This exercise uses 10 crystals of space group P3m1. Their volume per atom, elastic constant C12, elastic constant C11 and elastic constant C44 come from calculations with PET-OMAD-S in UPET 0.3.1. Keep in mind that calculations of this kind cannot tell us whether every crystal here can be made. Some are known only on paper.

| crystal | volume per atom (Å³) | C12 (GPa) | C11 (GPa) | C44 (GPa) |
|---|---|---|---|---|
| Ti2NbW3N6 | 9.915 | 197 | 532.6 | 226 |
| HfNb2CN2 | 11.010 | 140 | 446.6 | 181 |
| TaSi5C6 | 10.977 | 94 | 412.4 | 47 |
| Ti3Nb3Al2C4 | 12.767 | 87 | 316.6 | 131 |
| AlGa5PN5 | 12.402 | 112 | 259.3 | 75 |
| TiGeSnC | 18.183 | 63 | 111.8 | 26 |
| Zn4Te3Se | 26.601 | 38 | 84.3 | 20 |
| Zn2CdTeSe2 | 26.103 | 38 | 84.2 | 18 |
| Ga2In2Sb3P | 29.120 | 37 | 81.2 | 21 |
| ZnCd2TeS2 | 25.713 | 38 | 77.2 | 17 |

The elastic constant C11 and the elastic constant C44 mostly rise together. A crystal with a higher elastic constant C11 usually has a higher elastic constant C44. TaSi5C6 has a higher elastic constant C11 than Ti3Nb3Al2C4 (412.4 GPa against 316.6 GPa). Yet its elastic constant C44 is lower: 47 GPa against 131 GPa.

The mean elastic constant C44 is 179 GPa for the 3 crystals that contain niobium. For the others it is 32 GPa. The elastic constant C44 ranges from 17 GPa for ZnCd2TeS2 to 226 GPa for Ti2NbW3N6.